# Elastic constant C44 and transverse speed of sound of crystals of space group P-3m1, calculated values

Calculated elastic constant C44 and transverse speed of sound of 19 crystals of space group P-3m1 are collected in the table. All values were obtained with PET-OMat-S in UPET.

| crystal | C44 (GPa) | transverse speed of sound (km/s) |
|---|---|---|
| Cs3As2I9 | 2.4 | 0.9 |
| Ni2Bi3 | 17.9 | 0.9 |
| CdPb2Te3 | 15.1 | 1.3 |
| In4CoCu7 | 13.3 | 1.4 |
| CuAu2Pt3Sn6 | 29.7 | 1.4 |
| Pb6SeS5 | 40.3 | 1.9 |
| Sn3TeSe2 | 39.2 | 2.0 |
| ZnNiGe2 | 33.8 | 2.1 |
| Zn2SnS3 | 29.4 | 2.4 |
| GeSn2S3 | 45.5 | 2.4 |
| Mg3As2 | 22.6 | 2.5 |
| NiIr | 78.8 | 2.6 |
| Sr3SeS2 | 35.9 | 2.8 |
| Mn2Fe | 62.1 | 2.9 |
| Co3Cu | 61.6 | 2.9 |
| Zr2Nb4C3 | 38.9 | 3.0 |
| Ti4V2CN | 26.9 | 3.1 |
| TaMoN2 | 269.0 | 4.1 |
| Sc5VN6 | 155.2 | 5.9 |

Where the transverse speed of sound is higher, the elastic constant C44 is usually higher too. The trend does not hold for Ti4V2CN and GeSn2S3. Although the transverse speed of sound of Ti4V2CN is higher (3.1 km/s compared with 2.4 km/s), its elastic constant C44 is lower, at 26.9 GPa against 45.5 GPa. The mean transverse speed of sound is 4.4 km/s among the 3 crystals that contain nitrogen and 2.1 km/s among the rest.